The table lists the density of states near the Fermi level, net spin moment per atom and work function of 12 single layers, calculated with PBEsol in VASP 6.6.1.

| crystal | DOS within 0.2 eV of the Fermi level (states/eV per atom) | net moment per atom (μB) | work function (eV) |
|---|---|---|---|
| FeBiSbTe4 | 0.799 | 0.54 | 4.401 |
| Hf2VSnS8 | 0.328 | 0.08 | 5.899 |
| NiO8F2 | 0.527 | 0.18 | 7.094 |
| VSbSe4 | 0.509 | 0.04 | 5.254 |
| Hf2TiMoS8 | 0.452 | 0.06 | 5.746 |
| LaNdCl4 | 0.950 | 0.69 | 3.863 |
| CrPbTe3 | 0.461 | 0.56 | 4.849 |
| CoPd5Cl2 | 1.192 | 0.54 | 5.434 |
| HfTiVS6 | 0.475 | 0.10 | 5.752 |
| Mn2FeO6 | 0.609 | 0.89 | 7.205 |
| VPS4 | 0.530 | 0.32 | 5.178 |
| MoSn3Se8 | 0.359 | 0.07 | 5.479 |

The density of states near the Fermi level is highest for CoPd5Cl2 and lowest for Hf2VSnS8, at 1.192 states/eV per atom and 0.328 states/eV per atom. As a rule, the net spin moment per atom is larger where the density of states near the Fermi level is higher.

Against this, NiO8F2 has a higher density of states near the Fermi level than CrPbTe3 (0.527 states/eV per atom against 0.461 states/eV per atom) but a smaller net spin moment per atom (0.18 μB against 0.56 μB). The density of states near the Fermi level of Hf2TiMoS8 (0.452 states/eV per atom) nearly matches that of CrPbTe3 (0.461 states/eV per atom), while the net spin moment per atom differs clearly, 0.06 μB against 0.56 μB. Averaged over the 3 crystals that contain hafnium, the density of states near the Fermi level is 0.418 states/eV per atom. Over the others it is 0.660 states/eV per atom.